Mean nearest-neighbour distance and bulk modulus of crystals of two elements

We calculated the mean nearest-neighbour distance and bulk modulus of 11 crystals of two elements with PET-OMat-S in UPET, and the results are listed below. The mean atomic mass is included for reference and follows from the formula alone.

```
crystal,mean atomic mass (u),mean nearest-neighbour distance (Å),bulk modulus (GPa)
Au7Mo (Fm-3m),184.3,2.94,130.38
TaS4 (P4/mcc),61.8,2.26,59.79
NbRu3 (Cu3Au type),99.0,2.76,249.53
YPt2 (cubic Laves),159.7,2.87,155.15
Co4N (Pm-3m),49.9,2.01,212.88
PtSe (P4_2/mmc),137.0,2.46,103.65
AlSb (Cmcm),74.4,2.79,36.92
SnO2 (Pbcn),50.2,2.07,166.73
Ge3C (P3m1),57.5,2.14,81.66
In2Co3 (R-3m),81.3,2.54,98.58
LiAl3 (Cu3Au type),22.0,2.84,57.02
```

Sorting by bulk modulus leaves the mean nearest-neighbour distance scattered without a clear pattern. No crystal here goes above the bulk modulus of NbRu3, which is 249.53 GPa, or below that of AlSb, which is 36.92 GPa.